For 13 crystals that contain copper, the Young's modulus and minimum optical phonon frequency below were calculated with MACE-MPA-0 using MACE 0.3.16.

| crystal | structure | Young's modulus (GPa) | min. optical phonon at Γ (cm⁻¹) |
|---|---|---|---|
| FeCu | P4/mmm | 144.15 | 164 |
| AlCu2Ru | F-43m | 153.07 | 161 |
| CuMo | P4/mmm | 157.51 | 142 |
| InNiCu2 | F-43m | 71.10 | 132 |
| Fe5Cu3 | I4/mmm | 153.37 | 115 |
| Al2CoCu | Cmme | 208.43 | 108 |
| LiCuH2 | I-42d | 68.20 | 104 |
| TiAlCuIr | F-43m | 106.78 | 100 |
| CoNi2Cu3 | Pmmm | 196.56 | 94 |
| CoCu2Pt | P2/m | 185.73 | 78 |
| Ce2CuO4 | I4/mmm | 147.16 | 67 |
| Al3Ni2Cu3 | P-6m2 | 141.35 | 30 |
| LaTi2CuO6 | P4/mmm | 152.30 | -78 |

- Al2CoCu has the highest Young's modulus in the table (208.43 GPa), LiCuH2 the lowest Young's modulus (68.20 GPa).
- The Young's modulus shows no clear dependence on the minimum optical phonon frequency in these data.
- Mean Young's modulus: 196.91 GPa for the 3 crystals that contain cobalt, 129.50 GPa for the rest.

The table gives imaginary phonon frequencies as negative numbers. Any such value means the structure is not stable in this form.